# Computed formation energy, maximum zone-centre phonon frequency without LO shift and mean nearest-neighbour distance of crystals of space group P-3m1

Calculations with PBE+D3(BJ) in GPAW gave the formation energy, maximum zone-centre phonon frequency without LO shift and mean nearest-neighbour distance of 10 crystals of space group P-3m1, which are listed in the table.

```
crystal   formation energy (eV/atom)  max. phonon at Γ, no LO shift (cm⁻¹)  mean nearest-neighbour distance (Å)
Sc2Zn2S5                       -1.40                                   380                               2.4910
ReSeS                          -0.27                                   374                               2.4331
PtSnS4                         -0.49                                   349                               2.4856
Hf3Se2S4                       -1.58                                   328                               2.5839
HfSeS                          -1.52                                   319                               2.6062
Ga2TeSe                        -0.42                                   294                               2.5165
ZrPtSe4                        -0.85                                   259                               2.6002
ZrHfSe4                        -1.34                                   258                               2.6760
HfPtSe4                        -0.84                                   228                               2.5937
ZnCd2Br6                       -1.05                                   195                               2.7391
```

The mean nearest-neighbour distance was largest for ZnCd2Br6 and smallest for ReSeS, with values of 2.7391 Å and 2.4331 Å. A larger mean nearest-neighbour distance tended to go with a lower maximum zone-centre phonon frequency without LO shift in this table. HfSeS and HfPtSe4 did not fit this. The mean nearest-neighbour distance of HfSeS was larger (2.6062 Å against 2.5937 Å), but its maximum zone-centre phonon frequency without LO shift, 319 cm⁻¹, was higher than the 228 cm⁻¹ of HfPtSe4. With almost equal mean nearest-neighbour distances, 2.5839 Å for Hf3Se2S4 and 2.5937 Å for HfPtSe4, the two crystals still differed clearly in maximum zone-centre phonon frequency without LO shift: 328 cm⁻¹ against 228 cm⁻¹.